**A computational survey of band gap, electron affinity and ionisation energy in films with (100) faces**

This table collects rSCAN results for the band gap, electron affinity and ionisation energy of 10 films with (100) faces. I performed the calculations with VASP 6.6.1. For the crystal structures, I relied on a prior relaxation performed with PBEsol.

```
crystal	crystal structure	film	band gap (eV)	electron affinity (eV)	ionisation energy (eV)
SnO2(100)	P4_2/mnm	11.9 Å	1.931	6.591	8.522
TiO2(100)	P4_2/mnm	9.2 Å	2.759	5.391	8.150
TaNO(100)	C2/m	12.4 Å	2.609	4.611	7.220
ZrSi3O8(100)	Cmmm	9.1 Å	2.504	4.705	7.209
Ga3InO6(100)	–	12 Å, In at the surface	2.704	4.355	7.059
ZnCd2Hg2S5(100)	Imm2	4.1 Å	1.947	3.972	5.919
ZnGeN2(100)	Pna2_1	8.2 Å	1.477	4.294	5.772
Al4GaAs5(100)	Imm2	8.0 Å	1.430	4.191	5.621
Ga3Sb2As(100)	I-4m2	8.4 Å	0.660	4.146	4.806
HfWO4(100)	P2_1	9.8 Å	0.443	4.361	4.803
```

The electron affinity ranges from 3.972 eV for ZnCd2Hg2S5(100) to 6.591 eV for SnO2(100). Crystals with a larger electron affinity tend to have a higher ionisation energy as well. An exception is found for HfWO4(100) and ZnCd2Hg2S5(100): the electron affinity of HfWO4(100) is larger (4.361 eV against 3.972 eV), yet its ionisation energy is lower (4.803 eV against 5.919 eV). Ga3InO6(100) and HfWO4(100) have nearly the same electron affinity (4.355 eV and 4.361 eV) but clearly different ionisation energies (7.059 eV and 4.803 eV).